## Computed Debye temperature and elastic constant C13 of crystals of space group P4/mmm

Here are the calculated Debye temperature and elastic constant C13 for 17 crystals of space group P4/mmm, obtained with PET-OMat-S in UPET 0.3.1.

| crystal | elastic Debye temperature (K) | C13 (GPa) |
|---|---|---|
| NaAuCl2 | 112.5 | 34.1 |
| In4AgAu | 164.0 | 36.4 |
| La2GaIn | 186.8 | 43.2 |
| CoCuSn4 | 209.7 | 39.5 |
| CuGeTeSe | 243.5 | 27.9 |
| Y2Ga8Cu | 283.0 | 43.8 |
| FePd3 | 313.3 | 105.6 |
| Mn6PtIrN2 | 344.1 | 48.0 |
| Fe3Pd2Pt | 363.8 | 124.2 |
| FeCoNiPt | 390.9 | 159.7 |
| Ru2WMo | 392.2 | 230.5 |
| NiRuSi4 | 405.6 | 131.7 |
| Mn2Ni9Pt | 434.2 | 147.3 |
| Co5NiRu2 | 481.6 | 136.7 |
| TiAl | 526.9 | 90.3 |
| Zr2TiNbN4 | 631.2 | 125.1 |
| HfTiV2C2N2 | 728.6 | 122.1 |

In most cases, the crystal with the higher elastic constant C13 also has the higher Debye temperature. Compare FeCoNiPt with HfTiV2C2N2: elastic constant C13 159.7 GPa against 122.1 GPa, Debye temperature 390.9 K against 728.6 K. The elastic constant C13 of FeCoNiPt is higher, and still its Debye temperature is lower. For the 3 crystals that contain ruthenium, the elastic constant C13 averages 166.3 GPa. The remaining crystals average 81.9 GPa. The elastic constant C13 of Fe3Pd2Pt is 124.2 GPa, that of HfTiV2C2N2 122.1 GPa, almost equal. Their Debye temperatures differ clearly, 363.8 K against 728.6 K. The elastic constant C13 ranges from 27.9 GPa for CuGeTeSe to 230.5 GPa for Ru2WMo.

Whether each of these crystals can actually be made is not something these calculations show. Some are known only on paper.